### A table of computed distance to the site's neighbours, maximum gap near the Fermi level and change in volume per atom for point defects in crystals that contain arsenic

We report the distance to the site's neighbours, maximum gap near the Fermi level and change in volume per atom of 8 point defects in crystals that contain arsenic. All values were computed with r2SCAN in the unnamed code.

```
crystal	crystal structure	defect	mean distance to neighbours (Å)	max. gap near the Fermi level (eV)	change in volume (%)
AlGa4InAs6	Cm	Sn-doped, cell of 36 atoms	2.6091	0.559	1.515
Al2AsP	Pm	Te-doped, cell of 48 atoms	2.6656	1.613	0.712
Ga3As2P	P3m1	5.56% Bi, +0.5% biaxial strain in the (0001) plane	2.6393	0.932	0.570
AlAs	zinc blende	Cl-doped, cell of 54 atoms	2.6624	1.673	0.196
Al4SbAs3	P-42m	6.25% Si, +1.5% biaxial strain in the (001) plane	2.4873	0.835	-0.390
SrCd2AsP	P4mm	12.5% Ag	2.8728	1.054	-1.263
Cd2Sn2AsP3	C2	Zn-doped, cell of 32 atoms	2.4495	0.602	-1.449
Tl3AsSe3	R3m	Ti-doped, cell of 28 atoms	2.5016	0.354	-2.231
```

The maximum gap near the Fermi level spans from 0.354 eV for Ti-doped Tl3AsSe3 to 1.673 eV for Cl-doped AlAs. We observe a positive trend between the maximum gap near the Fermi level and the distance to the site's neighbours. Exceptions may occur. An exception appears for Cl-doped AlAs and SrCd2AsP with 12.5% Ag. Their maximum gaps near the Fermi level are 1.673 eV and 1.054 eV, so the maximum gap near the Fermi level of Cl-doped AlAs is larger. Their distances to the site's neighbours are 2.6624 Å and 2.8728 Å, so the distance to the site's neighbours of Cl-doped AlAs is smaller. The mean maximum gap near the Fermi level is 1.170 eV over the 4 crystals that contain aluminium. It is 0.736 eV over the remaining crystals.